**Films with (111) faces: net spin moment per atom and density of states near the Fermi level**

The table lists the net spin moment per atom and density of states near the Fermi level of 7 films with (111) faces, all calculated with LDA in CP2K 2026.2. The crystal structures were relaxed beforehand with PBEsol, a different method from the one used here.

```
crystal     crystal structure                     film  net moment per atom (μB)  DOS within 0.2 eV of the Fermi level (states/eV per atom)
Fe3Ni(111)         Cu3Au type                    4.0 Å                     2.240                                                       1.10
AlFe3(111)         Cu3Au type                    8.3 Å                     1.754                                                       0.88
Fe3Ge(111)         Cu3Au type                    8.3 Å                     1.702                                                       0.72
Co(111)                   fcc                   12.0 Å                     1.668                                                       0.93
MnNi3(111)         Cu3Au type                    8.1 Å                     1.331                                                       1.12
FeNi3(111)         Cu3Au type                    4.0 Å                     1.198                                                       1.22
Cr6Co(111)                  –  11 Å, Co at the surface                     0.000                                                       1.21
```

Looking at density of states near the Fermi level, the range runs from 0.72 states/eV per atom for Fe3Ge(111) up to 1.22 states/eV per atom for FeNi3(111). Crystals with a larger net spin moment per atom tend to have a lower density of states near the Fermi level, though not in every case. Compare Fe3Ni(111) and Fe3Ge(111). The net spin moment per atom of Fe3Ni(111) is larger (2.240 μB against 1.702 μB), but its density of states near the Fermi level is higher (1.10 states/eV per atom against 0.72 states/eV per atom). The mean density of states near the Fermi level is 1.15 states/eV per atom for the 3 crystals that contain nickel and 0.94 states/eV per atom for all the others.